VASP 6.6.1 was used to calculate band gaps at the SCAN level for 10 crystals of four elements, and the table reports the values obtained. Prior to these calculations, all structures were relaxed with PBEsol. Mean atomic mass is listed for reference. It is determined by the formula and not by the calculations.

| crystal | structure | mean atomic mass (u) | band gap (eV) |
|---|---|---|---|
| KYZr2O6 | P4/mmm | 41 | 3.26 |
| Na2TaNbO6 | Pmm2 | 42 | 2.39 |
| ZrAl2PbO6 | P4/mmm | 45 | 2.25 |
| Hf2TiNbO8 | Pmmm | 52 | 0.00 |
| ZrTiSn2S8 | C2/m | 53 | 0.41 |
| Sr2ZrHfO6 | Amm2 | 54 | 4.14 |
| MnSnPN | P3m1 | 55 | 0.00 |
| VPb2SbO6 | Amm2 | 68 | 0.00 |
| Ga3Sb2AsN2 | Cm | 69 | 0.00 |
| Ni2IrSi2Ge | Pm | 73 | 0.00 |

Crystals with a higher mean atomic mass mostly have a smaller band gap. Sr2ZrHfO6 and ZrAl2PbO6 deviate from this tendency. Sr2ZrHfO6 has the higher mean atomic mass of the two (54 u against 45 u), yet its band gap is larger than that of ZrAl2PbO6 (4.14 eV against 2.25 eV).